Table of band gap on the k-point mesh, net spin moment per atom and volume per atom for crystals of space group Pmc2_1 that contain fluorine

Here we look at 10 crystals of space group Pmc2_1 that contain fluorine. Their band gap on the k-point mesh, net spin moment per atom and volume per atom were calculated with PBE+U in VASP and are given in the table. Gaps under 0.1 eV are given as zero.

| crystal | gap on the k-point mesh (eV) | net moment per atom (μB) | volume per atom (Å³) |
|---|---|---|---|
| Rb2VCrF10 | 1.1 | 0.00 | 16.96 |
| CsRbV2F10 | 2.2 | 0.00 | 18.16 |
| Na5VF9 | 1.8 | 0.07 | 13.79 |
| MnInTl4F9 | 2.4 | 0.33 | 18.54 |
| Cs2VCrF10 | 1.1 | 0.00 | 18.75 |
| KVF5 | 2.2 | 0.00 | 15.90 |
| MnTl3Ag2F9 | 0.6 | 0.20 | 18.08 |
| Li2VTl3F9 | 1.6 | 0.07 | 16.80 |
| VFeO2F2 | 1.2 | 0.50 | 11.49 |
| CsRbMn2F10 | 2.3 | 0.43 | 17.64 |

Sorting by net spin moment per atom leaves the volume per atom without a clear pattern. Averaged over the 7 crystals that contain vanadium, the net spin moment per atom is 0.09 μB. For the rest it is 0.32 μB.